Volume per atom and density in crystals that contain boron, calculated values

This entry gives volume per atom and density for 18 crystals that contain boron. The values come from PBEsol calculations in the unnamed code. Mean atomic mass comes from the formula alone, not from the calculations.

```
crystal	volume per atom (Å³)	density (g/cm³)	mean atomic mass (u)
Hf2B (P6_3/mmc)	15.3	13.3	122.60
HfB (rock salt)	13.7	11.5	94.65
BiB (CsCl type)	18.1	10.1	109.89
YbB2 (P6/mmm)	11.2	9.6	64.89
Mo5SiB2 (I4/mcm)	12.4	8.9	66.18
AgB2 (P6/mmm)	10.3	7.0	43.16
BAs (P6_422)	12.6	5.7	42.87
ZrB (zinc blende)	18.0	4.7	51.02
TiB (Pnma)	10.4	4.7	29.34
YB2C2 (P4/mbm)	9.9	4.5	26.91
CrB4 (Immm)	7.3	4.3	19.05
TiB3 (Cu3Au type)	7.9	4.2	20.07
ScB2 (P6/mmm)	9.7	3.8	22.19
B6As (R-3m)	9.2	3.6	19.97
BC5 (I-4m2)	5.9	3.3	11.81
BP (P6_422)	10.6	3.3	20.89
AlB2 (P6/mmm)	8.5	3.2	16.20
BH8C2N (P-1)	8.6	0.9	4.74
```

The largest volume per atom is that of BiB, at 18.1 Å³. The smallest volume per atom is that of BC5, at 5.9 Å³. There is a tendency here. Crystals with a larger volume per atom usually have a higher mean atomic mass. BH8C2N goes against this: its volume per atom is larger than that of CrB4 (8.6 Å³ against 7.3 Å³), yet its mean atomic mass is lower (4.74 u against 19.05 u).